## Lattice parameter c, band gap, formation energy and volume per atom in crystals of space group R-3m that contain sulfur, computed values

This table holds the lattice parameter c, band gap, formation energy and volume per atom of 7 crystals of space group R-3m that contain sulfur. The numbers come from PBEsol calculations run in ABINIT.

| crystal | c (Å) | band gap (eV) | formation energy (eV/atom) | volume per atom (Å³) |
|---|---|---|---|---|
| Zr3TiS8 | 17.12 | 0.000 | -1.51 | 21.7 |
| TiSn3S8 | 17.24 | 0.435 | -0.61 | 22.3 |
| KAsS2 | 21.73 | 1.029 | -0.60 | 22.4 |
| KBiS2 | 22.04 | 1.398 | -0.83 | 26.6 |
| KInS2 | 21.70 | 1.927 | -0.94 | 23.6 |
| KYS2 | 21.77 | 2.179 | -1.95 | 25.1 |
| SrMgS2 | 19.30 | 2.434 | -1.79 | 21.7 |

Crystals with a larger volume per atom tend to have a larger lattice parameter c as well. Compare TiSn3S8 (volume per atom 22.3 Å³, lattice parameter c 17.24 Å) with SrMgS2 (volume per atom 21.7 Å³, lattice parameter c 19.30 Å). TiSn3S8 has the larger volume per atom, yet the smaller lattice parameter c.